Data brief: ionisation energy, electron affinity and band gap of films with (11-20) faces

For 9 films with (11-20) faces, the ionisation energy, electron affinity and band gap were calculated with PBEsol using SIESTA 5.4.2. The results are tabulated below. The geometries came from an earlier relaxation with r2SCAN.

```
crystal              crystal structure             film  ionisation energy (eV)  electron affinity (eV)  band gap (eV)
Zn4HgTe5(11-20)                    R3m            6.5 Å                    5.24                    3.52            1.7
Ga2PN(11-20)                      P3m1            7.0 Å                    5.22                    4.09            1.1
SiC(11-20)                    wurtzite  9.2 Å, H-capped                    5.06                    2.35            2.7
Al2SbP(11-20)                     P3m1            6.1 Å                    5.00                    4.43            0.6
Ga2In3Sb2As3(11-20)                R3m            8.6 Å                    4.73                    3.83            0.9
Al3GaBiAs3(11-20)                  R3m            8.3 Å                    4.73                    3.92            0.8
Si2Ge3Sn(11-20)                   P3m1  6.1 Å, H-capped                    4.63                    3.11            1.5
Tl3AsSe3(11-20)                    R3m           14.7 Å                    4.49                    3.43            1.1
CaCuP(11-20)                  P6_3/mmc            4.0 Å                    3.64                    2.44            1.2
```

Of all entries, SiC(11-20) gave the largest band gap (2.7 eV) and Al2SbP(11-20) the smallest (0.6 eV). Crystals with a larger band gap mostly had a smaller electron affinity. Zn4HgTe5(11-20) and CaCuP(11-20) went against this tendency. Zn4HgTe5(11-20) had the larger band gap (1.7 eV against 1.2 eV), yet its electron affinity (3.52 eV) was larger than that of CaCuP(11-20) (2.44 eV). For the 3 entries that contain arsenic, the mean band gap came to 0.9 eV. For the others it came to 1.5 eV.